Calculated minimum direct gaps for crystals that contain oxygen

We calculate the minimum direct gaps of 7 crystals that contain oxygen with LDA, running PySCF, and collect the results in this table. The calculations start from structures already relaxed with PBEsol. The calculations do not produce the mean atomic mass. We compute it from the formula.

| crystal | minimum direct gap (eV) | mean atomic mass (u) |
|---|---|---|
| Al2O3 (R-3) | 5.777 | 20.4 |
| LaScO3 (P3m1) | 3.681 | 46.4 |
| ScNbO4 (P-4m2) | 2.078 | 33.6 |
| LaNbO4 (P-4m2) | 2.047 | 49.3 |
| YNbO4 (P-4m2) | 2.038 | 41.0 |
| BaZrCl2O2 (P4mm) | 1.686 | 55.2 |
| BaSnCO (P3m1) | 0.923 | 71.0 |

Al2O3 has the largest minimum direct gap in the table, at 5.777 eV, and BaSnCO has the smallest, at 0.923 eV. A larger minimum direct gap generally goes with a lower mean atomic mass in this table. Compare LaScO3 with ScNbO4: LaScO3 has a larger minimum direct gap (3.681 eV against 2.078 eV), and still its mean atomic mass is higher (46.4 u against 33.6 u). The series ScNbO4 2.078 eV, YNbO4 2.038 eV, LaNbO4 2.047 eV, in which one element descends its group, shows no consistent rise or fall in the minimum direct gap.